The outward shift of the neighbours, maximum atomic spin moment, maximum shift of a host atom and defect formation energy of titanium vacancies

We calculated the outward shift of the neighbours, maximum atomic spin moment, maximum shift of a host atom and defect formation energy of 11 titanium vacancies with PBEsol in VASP, and the results are listed below.

| crystal | crystal structure | defect | mean outward shift of neighbours (Å) | max. spin moment of an atom (μB) | max. shift of a host atom (Å) | defect formation energy (eV) |
|---|---|---|---|---|---|---|
| TiSiO4 | F-43m | Ti vacancy, cell of 23 atoms | 0.131 | 0.66 | 0.727 | 17.33 |
| MgTi2CdO6 | R3 | Ti vacancy (site 2 of 2), cell of 39 atoms | 0.259 | 0.54 | 0.401 | 15.05 |
| Mg2TiGeO6 | R3 | Ti vacancy, cell of 39 atoms | 0.215 | 0.52 | 0.304 | 15.12 |
| Mg2TiSiO6 | R3 | Ti vacancy, cell of 39 atoms | 0.179 | 0.49 | 0.314 | 14.59 |
| TiCoSb | half-Heusler | Ti vacancy, cell of 23 atoms | 0.023 | 0.48 | 0.025 | 4.05 |
| CaTi4P6O24 | R-3 | Ti vacancy (site 1 of 2), cell of 34 atoms | 0.162 | 0.47 | 0.515 | 17.22 |
| TiCoCuO4 | Imma | Ti vacancy, cell of 27 atoms | 0.152 | 0.40 | 0.253 | 8.10 |
| TiSiC2 | R3m | Ti vacancy, cell of 27 atoms | 0.034 | 0.34 | 0.204 | 7.74 |
| BaTiO3 | R3m | Ti vacancy, cell of 34 atoms | 0.270 | 0.20 | 0.283 | 14.44 |
| TiCrC2 | R-3m | Ti vacancy, cell of 27 atoms | -0.023 | 0.00 | 0.176 | 5.70 |
| TiVO4 | Cmmm | Ti vacancy, cell of 23 atoms | 0.174 | 0.00 | 0.232 | 7.94 |

If we split the table, the 3 crystals that contain magnesium come to a mean maximum atomic spin moment of 0.52 μB, against 0.32 μB for all others. The maximum atomic spin moment and the defect formation energy mostly go up together in this table: a larger maximum atomic spin moment usually comes with a higher defect formation energy. Not every crystal fits, though. The Ti vacancy in TiCoSb has a larger maximum atomic spin moment than the Ti vacancy in BaTiO3 (0.48 μB against 0.20 μB), yet a lower defect formation energy (4.05 eV against 14.44 eV). All defects here are neutral. Their energies refer to atoms exchanged with the pure elements.